# Density and volume per atom for a set of crystals of space group Cmmm

Using VASP with PBE, density and volume per atom were computed for 13 crystals of space group Cmmm, and these values make up the table below. Keep in mind that the mean atomic mass follows from the formula alone.

```
crystal	density (g/cm³)	volume per atom (Å³)	mean atomic mass (u)
K4Br3	1.6	57.69	56.59
HfS5	2.7	34.79	56.47
ScAl3	2.9	18.07	31.48
Sc6H	3.1	20.91	38.68
SrAl2O2	3.3	17.22	34.72
Mn3AlN	3.6	18.98	41.16
KNb3O	4.3	26.03	66.76
Zr2Ge	5.9	23.85	85.03
AlRu	6.8	15.71	64.03
WC4	6.9	11.24	46.38
Ni3Mo2Si	7.6	14.46	66.01
HfN	9.9	16.19	96.25
LiTa3O4	10.3	12.32	76.72
```

The volume per atom ranges from 11.24 Å³ for WC4 up to 57.69 Å³ for K4Br3. Next, set density against volume per atom. On the whole, the crystals with a higher density are those with a smaller volume per atom. KNb3O runs against this trend. Its density is higher than that of ScAl3 (4.3 g/cm³ against 2.9 g/cm³), yet its volume per atom is larger (26.03 Å³ against 18.07 Å³). Density is the mean atomic mass divided by the volume per atom. For KNb3O the mean atomic mass is 66.76 u, against 31.48 u for ScAl3, which is enough to make KNb3O the denser crystal even though it has the larger volume per atom.